**Crystals of three elements and their density and maximum zone-centre phonon frequency without LO shift**

Each row of the table is one of 11 crystals of three elements. The columns give the density and maximum zone-centre phonon frequency without LO shift. These are results of SevenNet-l3i5 calculations in SevenNet.

| crystal | structure | density (g/cm³) | max. phonon at Γ, no LO shift (cm⁻¹) |
|---|---|---|---|
| CoNi6Pt | R-3m | 10.99 | 251 |
| TiMo4N5 | R-3m | 8.17 | 570 |
| Zn2Cd5O7 | C2/m | 7.51 | 437 |
| AlAuSe2 | I-42d | 6.26 | 290 |
| AlInO3 | cubic perovskite | 6.14 | 813 |
| AlCoNi | half-Heusler | 5.99 | 306 |
| TiCrN2 | P-6m2 | 4.98 | 520 |
| MoTeO6 | Pmm2 | 4.64 | 788 |
| CaAl2In2 | Imm2 | 4.36 | 291 |
| Zn2PF | P-6m2 | 4.32 | 329 |
| Na4I2O | I4/mmm | 3.37 | 366 |

Compare the maximum zone-centre phonon frequency without LO shift with the density. No clear pattern appears. No crystal in the table has a maximum zone-centre phonon frequency without LO shift above that of AlInO3, which is 813 cm⁻¹. No crystal has one below that of CoNi6Pt, which is 251 cm⁻¹.